**Calculated minimum direct gaps of crystals that contain sulfur**

For 12 crystals that contain sulfur, I computed the minimum direct gaps with GPAW 26.7.0 at the HSE06@PBE level, and the results are collected in the following table. Before these calculations, I relaxed the crystal structures with PBE+D3(BJ). The mean atomic mass in the table is not a result of the calculations but follows from the chemical formula.

```
crystal       structure  mean atomic mass (u)  minimum direct gap (eV)
WMoTe3S              Cm                 115.8                     1.42
Bi2Sb2TeSe4S         Pm                 113.7                     0.52
HfSeS              P2/m                  96.5                     1.49
Hf4SeS7            P3m1                  84.8                     1.76
Zr3HfSe6S2           Pm                  82.5                     1.00
Sb4Se3S3         Pmn2_1                  82.0                     1.37
Mo2TeSeS2            Cm                  77.1                     1.78
Zr2Hf3S10          C2/m                  69.2                     1.86
Sb2S3              Pnma                  67.9                     1.71
SnS2              Fd-3m                  60.9                     2.04
Pd3P2S8           P-3m1                  49.1                     2.72
BPS4               I222                  28.3                     3.23
```

Among these crystals, the minimum direct gap reaches its maximum of 3.23 eV for BPS4 and its minimum of 0.52 eV for Bi2Sb2TeSe4S. As a tendency, the minimum direct gap and the mean atomic mass run in opposite directions: the crystals whose minimum direct gap is larger mostly have a mean atomic mass that is lower.

Compared with Zr3HfSe6S2, WMoTe3S has a larger minimum direct gap, 1.42 eV against 1.00 eV. Its mean atomic mass, however, is higher: 115.8 u for WMoTe3S and 82.5 u for Zr3HfSe6S2. HfSeS and Sb4Se3S3 form another exception. In my results the minimum direct gap of HfSeS is 1.49 eV and that of Sb4Se3S3 is 1.37 eV, making it the larger minimum direct gap of the two. The mean atomic mass of HfSeS, however, is 96.5 u, which is higher than the 82.0 u found for Sb4Se3S3. Of the crystals in the table, 6 contain selenium. Their mean minimum direct gap is 1.32 eV, compared with 2.16 eV for the remaining ones.